We calculated the Poisson's ratio and melting point of 6 crystals of two elements with r2SCAN, using VASP, and collected the results in the table below. Melting points come from a machine-learned potential, with a correction to r2SCAN.

```
crystal             Poisson's ratio  melting point (K)
ZrSi (Cmcm)                  0.2337               2507
CaSe (rock salt)             0.2112               2503
ZrRu (CsCl type)             0.3009               2422
PbSe (rock salt)             0.2600               1304
CdTe (zinc blende)           0.3434               1275
InPd (CsCl type)             0.3834               1165
```

Looking at the Poisson's ratio, InPd comes out on top with 0.3834, and CaSe comes last with 0.2112. There is a tendency for a higher Poisson's ratio to come with a lower melting point, with some exceptions. For ZrSi against CaSe it works the other way: the higher Poisson's ratio belongs to ZrSi (0.2337 against 0.2112), but the melting point of ZrSi is higher (2507 K against 2503 K).